## Table of mean nearest-neighbour distance and density of states near the Fermi level for crystals that contain platinum

Calculations with PBE in SIESTA 5.4.2 gave the mean nearest-neighbour distance and density of states near the Fermi level of 9 crystals that contain platinum, which are listed in the table. The column of mean atomic mass was derived from the chemical formula alone and was not calculated.

```json
[
  {"crystal": "PdPt4", "structure": "R-3m", "mean nearest-neighbour distance (Å)": 2.7904, "mean atomic mass (u)": 177.3, "DOS within 0.2 eV of the Fermi level (states/eV per atom)": 1.896},
  {"crystal": "CuPtIr", "structure": "P3m1", "mean nearest-neighbour distance (Å)": 2.6552, "mean atomic mass (u)": 150.3, "DOS within 0.2 eV of the Fermi level (states/eV per atom)": 1.353},
  {"crystal": "Pt3W", "structure": "I4/mmm", "mean nearest-neighbour distance (Å)": 2.7667, "mean atomic mass (u)": 192.3, "DOS within 0.2 eV of the Fermi level (states/eV per atom)": 0.701},
  {"crystal": "Mg2ZnPt3", "structure": "R-3m", "mean nearest-neighbour distance (Å)": 2.6658, "mean atomic mass (u)": 116.5, "DOS within 0.2 eV of the Fermi level (states/eV per atom)": 0.432},
  {"crystal": "NiPt5SiGe3", "structure": "Amm2", "mean nearest-neighbour distance (Å)": 2.5070, "mean atomic mass (u)": 128.0, "DOS within 0.2 eV of the Fermi level (states/eV per atom)": 0.422},
  {"crystal": "Zn2AuPtGe2", "structure": "R3m", "mean nearest-neighbour distance (Å)": 2.6005, "mean atomic mass (u)": 111.3, "DOS within 0.2 eV of the Fermi level (states/eV per atom)": 0.344},
  {"crystal": "PtTeS", "structure": "P3m1", "mean nearest-neighbour distance (Å)": 2.5723, "mean atomic mass (u)": 118.2, "DOS within 0.2 eV of the Fermi level (states/eV per atom)": 0.283},
  {"crystal": "PtSi", "structure": "P2_13", "mean nearest-neighbour distance (Å)": 2.4752, "mean atomic mass (u)": 111.6, "DOS within 0.2 eV of the Fermi level (states/eV per atom)": 0.262},
  {"crystal": "Al3Pt2", "structure": "P-3m1", "mean nearest-neighbour distance (Å)": 2.5443, "mean atomic mass (u)": 94.2, "DOS within 0.2 eV of the Fermi level (states/eV per atom)": 0.177}
]
```

The mean nearest-neighbour distance ranged from 2.4752 Å for PtSi to 2.7904 Å for PdPt4. Where the density of states near the Fermi level was higher, the mean nearest-neighbour distance was mostly larger too. An example that did not follow was NiPt5SiGe3 against PtTeS. The density of states near the Fermi level was 0.422 states/eV per atom for NiPt5SiGe3 and 0.283 states/eV per atom for PtTeS, yet the mean nearest-neighbour distance of NiPt5SiGe3 (2.5070 Å) was smaller than that of PtTeS (2.5723 Å).